The following table gives electron affinity, ionisation energy and minimum direct gap for 6 films with (001) faces. These are calculated values, obtained with VASP at the PBE+rVV10L level. All structures were first relaxed at the PBEsol level.

```
crystal       crystal structure    film  electron affinity (eV)  ionisation energy (eV)  minimum direct gap (eV)
MgZr2O5(001)               Cmcm   5.2 Å                    2.02                     5.4                    3.716
BaSe(001)             rock salt   6.6 Å                    2.16                     4.2                    2.022
ZrGeO4(001)              I4_1/a   7.9 Å                    3.70                     7.5                    3.889
Al2O3(001)                 C2/m  21.9 Å                    3.73                     6.6                    2.856
CdS2(001)                  Pa-3   6.3 Å                    3.89                     5.1                    1.635
SiO2(001)              P4_32_12   7.0 Å                    4.61                     8.1                    3.493
```

Of the crystals listed, ZrGeO4(001) has the largest minimum direct gap (3.889 eV) and CdS2(001) the smallest (1.635 eV). The data suggest that the ionisation energy is generally higher for crystals with a larger minimum direct gap. Compare MgZr2O5(001) with Al2O3(001): minimum direct gap 3.716 eV against 2.856 eV, ionisation energy 5.4 eV against 6.6 eV. Here the larger minimum direct gap comes with a lower ionisation energy, contrary to the tendency.